## Crystals of three elements: formation energy, mean nearest-neighbour distance and density

For 12 crystals of three elements we have calculated the formation energy, mean nearest-neighbour distance and density with PBEsol, and the runs were done in VASP. The results are tabulated below. No calculation was needed for the mean atomic mass, which is fixed by the formula.

| crystal | formation energy (eV/atom) | mean atomic mass (u) | mean nearest-neighbour distance (Å) | density (g/cm³) |
|---|---|---|---|---|
| HfNbO4 (P2_12_12) | -3.0729 | 55.90 | 1.995 | 7.804 |
| Si3GeO8 (P-4m2) | -2.5433 | 23.74 | 1.619 | 2.191 |
| HfTa2C3 (P2/m) | -0.8179 | 96.07 | 2.235 | 14.094 |
| Al2TeSe2 (P1) | -0.6501 | 67.90 | 2.420 | 4.194 |
| ZnPb3S4 (R-3m) | -0.4989 | 101.90 | 2.807 | 7.366 |
| Ti2GaB (P6_3/mmc) | -0.4374 | 44.07 | 2.340 | 5.088 |
| Cu5AuCl6 (P3m1) | -0.3179 | 60.62 | 2.254 | 5.231 |
| MgAs2P2 (P2_1/c) | -0.2223 | 47.22 | 2.361 | 3.690 |
| TaAl6W (P4/mmm) | -0.2155 | 65.84 | 2.702 | 7.170 |
| CoNiSn2 (P-3m1) | -0.1966 | 88.76 | 2.556 | 8.880 |
| Al5InSb6 (P3m1) | -0.0877 | 81.69 | 2.685 | 4.499 |
| CoCuPd (P-3m1) | 0.1031 | 76.30 | 2.549 | 10.287 |

On the whole, crystals with a larger mean nearest-neighbour distance also have a higher formation energy. The tendency is not without exceptions. ZnPb3S4 goes against this: its mean nearest-neighbour distance is larger than that of CoCuPd (2.807 Å against 2.549 Å), yet its formation energy is lower (-0.4989 eV/atom against 0.1031 eV/atom). Formation energy runs from -3.0729 eV/atom for HfNbO4 up to 0.1031 eV/atom for CoCuPd.